Computed mean nearest-neighbour distance and formation energy for crystals of three elements

The table holds 12 crystals of three elements with their mean nearest-neighbour distance and formation energy, all calculated with PBE using Quantum ESPRESSO.

| crystal | structure | mean nearest-neighbour distance (Å) | formation energy (eV/atom) |
|---|---|---|---|
| Si4Ge3Sn3 | Imm2 | 2.5155 | 0.1215 |
| TaAuN2 | R-3m | 2.0850 | -0.4475 |
| BiVO4 | Cmmm | 1.9593 | -1.6246 |
| NaSb3O9 | P6/mmm | 2.0329 | -1.0384 |
| NbVO4 | I-4m2 | 1.9882 | -2.4729 |
| MnCoNi6 | P4/mmm | 2.4864 | -0.0533 |
| Ga3AlN4 | Cm | 1.9365 | -0.6963 |
| HfWO5 | Cc | 1.8670 | -2.6462 |
| NaW3O9 | P6/mmm | 1.9880 | -2.1298 |
| Li3VO4 | Pmn2_1 | 1.8195 | -2.3988 |
| AlInS3 | R3c | 2.4451 | -0.7550 |
| GaInN2 | P4/nmm | 2.1154 | 0.2182 |

Of all rows, Si4Ge3Sn3 shows the largest mean nearest-neighbour distance, at 2.5155 Å. The smallest mean nearest-neighbour distance belongs to Li3VO4, at 1.8195 Å. Crystals with a larger mean nearest-neighbour distance mostly have a higher formation energy as well, though not in every case. NbVO4 and Ga3AlN4 do not fit the trend: mean nearest-neighbour distance 1.9882 Å against 1.9365 Å, yet formation energy -2.4729 eV/atom against -0.6963 eV/atom, so the formation energy of NbVO4 is lower.